**Table of calculated minimum direct gap and mean nearest-neighbour distance: films with (100) faces**

This table gives calculated values, not measured ones: the minimum direct gap and mean nearest-neighbour distance of 14 films with (100) faces, obtained with PBEsol in CP2K 2026.2.

```json
[
  {"crystal": "LiAlBr4(100)", "crystal structure": "Cmmm", "film": "16.8 Å", "minimum direct gap (eV)": 0.83, "mean nearest-neighbour distance (Å)": 2.464},
  {"crystal": "HfSnO4(100)", "crystal structure": "Cmmm", "film": "13.5 Å", "minimum direct gap (eV)": 1.30, "mean nearest-neighbour distance (Å)": 2.028},
  {"crystal": "VAlO4(100)", "crystal structure": "I-4m2", "film": "5.5 Å", "minimum direct gap (eV)": 0.78, "mean nearest-neighbour distance (Å)": 1.767},
  {"crystal": "HfO2(100)", "crystal structure": "P4_2/nmc", "film": "8.9 Å", "minimum direct gap (eV)": 3.49, "mean nearest-neighbour distance (Å)": 2.034},
  {"crystal": "La2Zn2SbPO2(100)", "crystal structure": "–", "film": "8 Å, P at the surface", "minimum direct gap (eV)": 0.58, "mean nearest-neighbour distance (Å)": 2.376},
  {"crystal": "La2Zn2SbAsO2(100)", "crystal structure": "–", "film": "8 Å, As at the surface", "minimum direct gap (eV)": 0.75, "mean nearest-neighbour distance (Å)": 2.408},
  {"crystal": "GePbTe2(100)", "crystal structure": "–", "film": "12 Å, Pb at the surface", "minimum direct gap (eV)": 0.49, "mean nearest-neighbour distance (Å)": 3.014},
  {"crystal": "In3Sb2As(100)", "crystal structure": "I-4m2", "film": "4.5 Å", "minimum direct gap (eV)": 0.83, "mean nearest-neighbour distance (Å)": 2.723},
  {"crystal": "Sc2GeTe4(100)", "crystal structure": "I-4m2", "film": "8.9 Å", "minimum direct gap (eV)": 0.65, "mean nearest-neighbour distance (Å)": 2.806},
  {"crystal": "Pb2SeS(100)", "crystal structure": "Pmn2_1", "film": "6.4 Å", "minimum direct gap (eV)": 0.96, "mean nearest-neighbour distance (Å)": 2.731},
  {"crystal": "CsCSN(100)", "crystal structure": "Pnma", "film": "12.3 Å", "minimum direct gap (eV)": 4.23, "mean nearest-neighbour distance (Å)": 1.800},
  {"crystal": "ZnGeN2(100)", "crystal structure": "Pna2_1", "film": "8.1 Å", "minimum direct gap (eV)": 1.17, "mean nearest-neighbour distance (Å)": 1.851},
  {"crystal": "GeTe(100)", "crystal structure": "–", "film": "12 Å, Ge at the surface", "minimum direct gap (eV)": 0.42, "mean nearest-neighbour distance (Å)": 2.797},
  {"crystal": "Sr2TiO4(100)", "crystal structure": "I4/mmm", "film": "5.8 Å", "minimum direct gap (eV)": 2.20, "mean nearest-neighbour distance (Å)": 2.089}
]
```

- GeTe(100) marks the lower end of the minimum direct gap values with 0.42 eV, and CsCSN(100) the upper end with 4.23 eV.
- In general, the mean nearest-neighbour distance falls as the minimum direct gap rises, although not in every case.
- Counter to this tendency, the mean nearest-neighbour distance of Sr2TiO4(100) (2.089 Å) is larger than that of VAlO4(100) (1.767 Å), even though the minimum direct gap of Sr2TiO4(100) is larger (2.20 eV vs 0.78 eV).
- Averaged over the 3 crystals that contain tellurium, the minimum direct gap is 0.52 eV, compared with 1.56 eV for the rest.